**Comparing Poisson's ratio, mean nearest-neighbour distance and shear modulus in crystals that contain tantalum**

Each row of the table is one of 6 crystals that contain tantalum, and the columns give the Poisson's ratio, mean nearest-neighbour distance and shear modulus. These numbers were not measured but calculated, with PBEsol in VASP 6.6.1.

```
crystal     structure  Poisson's ratio  mean nearest-neighbour distance (Å)  shear modulus (GPa)
Ta2NbB6          R-3m            0.215                                1.997                221.2
Ta3NbP4            C2            0.257                                2.512                125.4
TaNbP2           Imm2            0.262                                2.513                119.6
TaAlPt   half-Heusler            0.307                                2.603                 84.2
TaV2W         Heusler            0.380                                2.674                 60.1
TaGaNi2       Heusler            0.401                                2.558                 45.5
```

In this table, a higher Poisson's ratio mostly comes with a larger mean nearest-neighbour distance. We should read this as a tendency, since not every pair of crystals follows it. One exception is given by TaGaNi2 and TaAlPt, with values of Poisson's ratio of 0.401 and 0.307 and values of mean nearest-neighbour distance of 2.558 Å and 2.603 Å. Here the crystal with the higher Poisson's ratio, TaGaNi2, has the smaller mean nearest-neighbour distance. The crystal with the largest mean nearest-neighbour distance is TaV2W (2.674 Å), and the one with the smallest mean nearest-neighbour distance is Ta2NbB6 (1.997 Å).